Calculated net spin moments per atom of crystals that contain ruthenium

Calculations with LDA in SIESTA provided the net spin moments per atom of 9 crystals that contain ruthenium, which are presented in the following table. All structures were first relaxed using r2SCAN, and the present calculations were performed on these relaxed structures. The mean atomic mass requires no calculation of the kind reported here, since it is fixed by the chemical formula.

```
crystal            mean atomic mass (u)  net moment per atom (μB)
CoRu7 (P-6m2)                        96                      0.12
CoRuMo2 (P3m1)                       88                      0.17
Co3NiRu (R3m)                        67                      0.98
FeRuBi2O6 (C2/m)                     67                      0.45
Co6NiRu (Pmm2)                       64                      1.17
Sr4TiRuO8 (Cmmm)                     45                      0.14
Sr2CaRuO6 (I4/m)                     41                      0.18
Li3PdRu3O8 (R-3m)                    37                      0.20
Ca2RuO4 (Cmce)                       35                      0.15
```

Of all entries, Co6NiRu has the largest net spin moment per atom and CoRu7 the smallest net spin moment per atom, at 1.17 μB and 0.12 μB respectively. No clear relation between mean atomic mass and net spin moment per atom is apparent in this table.